The table summarizes PET-OMat-S results from UPET 0.3.1 for the lattice parameter c and volume per atom of 8 crystals of space group P422 that contain oxygen.

| crystal | c (Å) | volume per atom (Å³) |
|---|---|---|
| HfTi2VO8 | 4.85 | 10.111 |
| ZrHfSn2O8 | 5.08 | 11.499 |
| HfTi2NbO8 | 4.89 | 10.497 |
| ZrHfTi2O8 | 4.90 | 10.679 |
| ZrHfGe2O8 | 4.73 | 10.502 |
| HfTi2GeO8 | 4.86 | 10.131 |
| ZrHfSi2O8 | 4.53 | 9.868 |
| HfTi2MoO8 | 4.89 | 10.394 |

There is a general trend for the lattice parameter c to be larger where the volume per atom is larger. Not every crystal follows this pattern. Compare ZrHfGe2O8 and HfTi2GeO8, whose volume per atom values are 10.502 Å³ and 10.131 Å³, respectively. Although the volume per atom of ZrHfGe2O8 is larger, its lattice parameter c (4.73 Å) is smaller than that of HfTi2GeO8 (4.86 Å).

The volume per atom spans from 9.868 Å³ for ZrHfSi2O8 up to 11.499 Å³ for ZrHfSn2O8. For the series ZrHfSi2O8 9.868 Å³, ZrHfGe2O8 10.502 Å³, ZrHfSn2O8 11.499 Å³, where only one element changes down a group, the volume per atom goes up at every step.